Listed here are mean nearest-neighbour distance and band gap for 12 films that contain aluminium. The values were obtained from calculations with PBEsol in VASP.

| crystal | crystal structure | film | mean nearest-neighbour distance (Å) | band gap (eV) |
|---|---|---|---|---|
| KAlTe2(101) | I4/mcm | 5.3 Å | 2.87 | 2.24 |
| AlSb(110) | zinc blende | 15.2 Å | 2.66 | 0.45 |
| AlCu6Sn(0001) | – | 8 Å, Al at the surface | 2.58 | 0.00 |
| PrAl3Cu(100) | I4mm | 4.2 Å | 2.56 | 0.00 |
| Al3Ni(010) | C2/m | 6.9 Å | 2.53 | 0.00 |
| AlNiRu(001) | Cmcm | 9.4 Å | 2.50 | 0.00 |
| Al3In2AsP4(11-20) | R3m | 4.0 Å | 2.35 | 1.95 |
| Al2CoNi(001) | P2_1 | 4.6 Å | 2.34 | 0.00 |
| AlBSbAs(11-20) | R3m | 7.7 Å | 2.19 | 0.55 |
| AlN(110) | – | 9 Å, Al at the surface | 1.94 | 1.05 |
| ScAlMgO4(11-20) | R3m | 4.9 Å | 1.89 | 3.39 |
| Al3B2N5(001) | – | 10 Å, B at the surface | 1.78 | 0.00 |

Of the listed crystals, KAlTe2(101) has the largest mean nearest-neighbour distance, at 2.87 Å, and Al3B2N5(001) the smallest, at 1.78 Å. Within this set, the mean nearest-neighbour distance and the band gap vary without a clear connection. The crystals Al3In2AsP4(11-20) and Al2CoNi(001) have nearly the same mean nearest-neighbour distance (2.35 Å and 2.34 Å) but clearly different values of band gap (1.95 eV and 0.00 eV).